### Calculated density of states near the Fermi level and substitution energy of germanium-doped crystals that contain carbon

All of the numbers in the following table come from calculations with HSE06, run in the unnamed plane-wave code. They give the density of states near the Fermi level and substitution energy of 9 germanium-doped crystals that contain carbon.

| crystal | crystal structure | defect | DOS within 0.4 eV of the Fermi level (states/eV per atom) | substitution energy (eV) |
|---|---|---|---|---|
| Ti10Ga6C | P-31m | Ge-doped, cell of 51 atoms | 0.59 | −0.818 |
| YC2 | I4/mmm | Ge-doped, cell of 24 atoms | 0.23 | 2.102 |
| Nb2Si3C5 | P3m1 | Ge-doped, cell of 40 atoms | 0.26 | 3.079 |
| TaC | rock salt | Ge-doped, cell of 54 atoms | 0.25 | 4.498 |
| Ti5Al2C3 | R-3m | Ge-doped, cell of 40 atoms | 0.24 | −0.526 |
| Nb2GaC | P6_3/mmc | Ge-doped, cell of 32 atoms | 0.32 | 0.120 |
| Nb2WSi3C6 | P3m1 | Ge-doped, cell of 48 atoms | 0.20 | 3.459 |
| Ta2GaC | P6_3/mmc | Ge-doped, cell of 32 atoms | 0.33 | 5.170 |
| Ga2Mo2C | P6_3/mmc | Ge-doped, cell of 40 atoms | 0.29 | 0.036 |

Sorting the table by substitution energy leaves the values of density of states near the Fermi level in no recognisable order, so the two appear unrelated in this set. Among the crystals listed, 4 contain gallium. Their density of states near the Fermi level averages 0.38 states/eV per atom, compared with 0.24 states/eV per atom for the others.

All defects here are neutral, and their energies refer to atoms exchanged with the pure elements.